In this example we computed the mean nearest-neighbour distance, minimum direct gap, electron affinity and surface energy of 6 films that contain zinc. Every calculation used PBE+D3(BJ) and was run in SIESTA.

| crystal | crystal structure | film | mean nearest-neighbour distance (Å) | minimum direct gap (eV) | electron affinity (eV) | surface energy (J/m²) |
|---|---|---|---|---|---|---|
| MgZnO2(10-10) | R-3m | 4.3 Å | 1.92 | 0.866 | 2.740 | 2.61 |
| ZnCdO2(11-20) | R3m | 8.4 Å | 2.00 | 0.878 | 4.620 | 1.07 |
| CdZnS2(11-20) | R3m | 4.0 Å | 2.35 | 2.615 | 3.544 | 0.53 |
| ZnHgSeS(11-20) | P3m1 | 4.1 Å | 2.39 | 2.378 | 3.719 | 0.41 |
| ZnSe(10-10) | wurtzite | 6.9 Å | 2.42 | 2.074 | 3.641 | 0.55 |
| ZnCdTe2(11-20) | R3m | 4.5 Å | 2.67 | 2.360 | 2.957 | 0.40 |

Looking down the minimum direct gap column, we found the largest value for CdZnS2(11-20) (2.615 eV) and the smallest for MgZnO2(10-10) (0.866 eV). The surface energy and the minimum direct gap tended to move in opposite directions. Crystals whose surface energy was higher mostly had a minimum direct gap that was smaller. Not all crystals followed this. Compared with ZnCdTe2(11-20), CdZnS2(11-20) had a higher surface energy, 0.53 J/m² against 0.40 J/m², and still a larger minimum direct gap, 2.615 eV against 2.360 eV.